The mean nearest-neighbour distance, maximum zone-centre phonon frequency without LO shift, minimum optical phonon frequency and density of crystals of four elements

The table below listed the mean nearest-neighbour distance, maximum zone-centre phonon frequency without LO shift, minimum optical phonon frequency and density of 11 crystals of four elements, all calculated with PBEsol in the unnamed code.

```
crystal     structure  mean nearest-neighbour distance (Å)  max. phonon at Γ, no LO shift (cm⁻¹)  min. optical phonon at Γ (cm⁻¹)  density (g/cm³)
HfGeSn2O8          Pm                               1.9835                                 779.9                            44.08             6.54
Si3GeSn2C4        R3m                               2.0192                                 816.2                            67.79             5.11
MgSc2ZrO6      P4/mmm                               2.1094                                 759.8                          -290.96             4.15
ZrTiVC2           R3m                               2.1143                                 658.9                           147.42             5.81
Sc2GaIn2N5       C2/m                               2.1964                                 599.0                           112.40             6.69
Zr2Mo2SiC3     P6_3mc                               2.2452                                 648.6                            62.84             7.23
YScInN3          I4mm                               2.2525                                 577.3                            96.60             6.30
Ga4SbAs2P        Pmm2                               2.4288                                 348.6                            55.34             5.18
TiVSi2Ge2        F222                               2.5321                                 374.1                           126.84             5.96
AlIn4Sb2P3         Cm                               2.5366                                 396.5                            31.37             4.96
Ba2NaTlI6      P4/mmm                               3.5482                                 132.9                           -73.55             3.68
```

In this set, the maximum zone-centre phonon frequency without LO shift ranged from 132.9 cm⁻¹ for Ba2NaTlI6 to 816.2 cm⁻¹ for Si3GeSn2C4. Crystals with a larger mean nearest-neighbour distance mostly had a lower maximum zone-centre phonon frequency without LO shift, though the tendency was not strict. One exception was AlIn4Sb2P3. Its mean nearest-neighbour distance of 2.5366 Å was larger than the 2.4288 Å of Ga4SbAs2P, but its maximum zone-centre phonon frequency without LO shift of 396.5 cm⁻¹ was higher than the 348.6 cm⁻¹ of Ga4SbAs2P. Where the table listed a negative phonon frequency, that frequency was in fact imaginary, and so the structure was not stable in the form that was computed. Calculations of this kind did not show whether all of these crystals can be made, and some of them exist only on paper.